Films with (11-20) faces that contain antimony and their band gap and surface energy

Here we look at 6 films with (11-20) faces that contain antimony. For each one, PBEsol calculations in ABINIT gave the band gap and surface energy shown in the table.

| crystal | crystal structure | film | band gap (eV) | surface energy (J/m²) |
|---|---|---|---|---|
| VGe2Sb(11-20) | R3m | 5.5 Å | 0.0 | 0.697 |
| BiSbTe(11-20) | P3m1 | 4.4 Å | 0.0 | 0.337 |
| AlB2Sb2As(11-20) | P3m1 | 7.6 Å | 0.4 | 0.971 |
| AlGaSbP(11-20) | P3m1 | 6.1 Å | 0.4 | 0.556 |
| GaInSb2(11-20) | P3m1 | 6.7 Å | 0.5 | 0.426 |
| AlSb(11-20) | wurtzite | 10.9 Å | 1.1 | 0.574 |

Sorting by band gap does not sort the crystals by surface energy in any clear way, so the two seem unrelated in this table.